A table of band gap, mean nearest-neighbour distance and electron affinity for films with (001) faces that contain iodine

Here we have 6 films with (001) faces that contain iodine. For each one the table gives the band gap, mean nearest-neighbour distance and electron affinity. These are calculated values, from r2SCAN runs in VASP 6.6.1.

| crystal | crystal structure | film | band gap (eV) | mean nearest-neighbour distance (Å) | electron affinity (eV) |
|---|---|---|---|---|---|
| InI(001) | Cmcm | 9.3 Å | 2.08 | 3.178 | 3.36 |
| CsI3(001) | Pnma | 10.5 Å | 2.17 | 3.152 | 4.00 |
| NaIO4(001) | I4_1/a | 8.8 Å | 2.94 | 1.887 | 5.77 |
| TlI(001) | – | 8 Å, Tl at the surface | 3.49 | 3.188 | 2.54 |
| CaI2(001) | Pnnm | 13.7 Å | 4.17 | 3.063 | 2.23 |
| RbI(001) | – | 8 Å, Rb at the surface | 4.51 | 3.630 | 1.33 |

A rough rule holds in this set. A larger electron affinity tends to come with a smaller band gap. Treat it as a tendency only. Not every pair follows the trend. For NaIO4(001) the electron affinity is 5.77 eV and the band gap is 2.94 eV. For InI(001) they are 3.36 eV and 2.08 eV. So NaIO4(001) has the larger electron affinity, but its band gap is larger. In this set, RbI(001) has the largest band gap: 4.51 eV. InI(001) lies at the other end, with 2.08 eV.